The values in the table below are the formation energy and mean nearest-neighbour distance of 12 crystals of space group I4/mcm, calculated with PET-MAD-S 1.6 using UPET.

```
crystal	formation energy (eV/atom)	mean nearest-neighbour distance (Å)
Th2Ga	-0.47	3.08
RuSn2	-0.09	2.79
Ga2Pt	-0.50	2.58
AgAuF4	-1.29	2.04
InTlSe2	-0.68	2.83
InTlS2	-0.72	2.71
InTlTe2	-0.51	3.04
Al5Rh	-0.48	2.56
NaAuF4	-1.92	2.02
RbN3	1.15	1.73
RuGe2	-0.09	2.54
AlInTe2	-0.48	2.82
```

The mean nearest-neighbour distance and the formation energy do not seem to be connected in any obvious way here. RbN3 comes out with the highest formation energy in the table (1.15 eV/atom), and NaAuF4 with the lowest formation energy (-1.92 eV/atom).